## Table of distance to the site's neighbours, density of states near the Fermi level and change in volume per atom for point defects in crystals that contain silicon

The table covers 9 point defects in crystals that contain silicon. Its columns give the distance to the site's neighbours, density of states near the Fermi level and change in volume per atom. Every value comes from a calculation with PBE in GPAW.

```
crystal	crystal structure	defect	mean distance to neighbours (Å)	DOS within 0.4 eV of the Fermi level (states/eV per atom)	change in volume (%)
Si7Ge5C2	R3m	Bi-doped, cell of 42 atoms	2.62	0.14	1.67
LaPt2Si2	P4/nmm	25% Ge	2.52	0.51	1.64
Si4C	C2/m	12.5% P	1.83	0.30	1.21
Si3Ge4C	Pm	6.25% Sb	2.60	0.17	1.85
CoSi2	fluorite	Mn-doped, cell of 24 atoms	2.36	0.43	1.05
Ti3TaSi4	Pmmm	25% As	2.85	0.56	3.42
NbSi2	P6_222	16.7% As	2.89	0.32	1.85
Si3Ge3C2	R3m	Ga-doped, cell of 32 atoms	2.28	0.09	0.88
Si5Ge2SnC4	P3m1	5% Ga	2.15	0.12	0.59
```

The change in volume per atom ranges from 0.59 % for Si5Ge2SnC4 with 5% Ga to 3.42 % for Ti3TaSi4 with 25% As. In most pairs of crystals, the one with the larger change in volume per atom also has the larger distance to the site's neighbours. Si4C with 12.5% P and Ga-doped Si3Ge3C2 break the tendency. With 1.21 %, the change in volume per atom of Si4C with 12.5% P is larger than the 0.88 % of Ga-doped Si3Ge3C2. Its distance to the site's neighbours, 1.83 Å, is smaller than the 2.28 Å of Ga-doped Si3Ge3C2. Averaged over the 5 crystals that contain carbon, the change in volume per atom is 1.24 %. Averaged over the others, it is 1.99 %.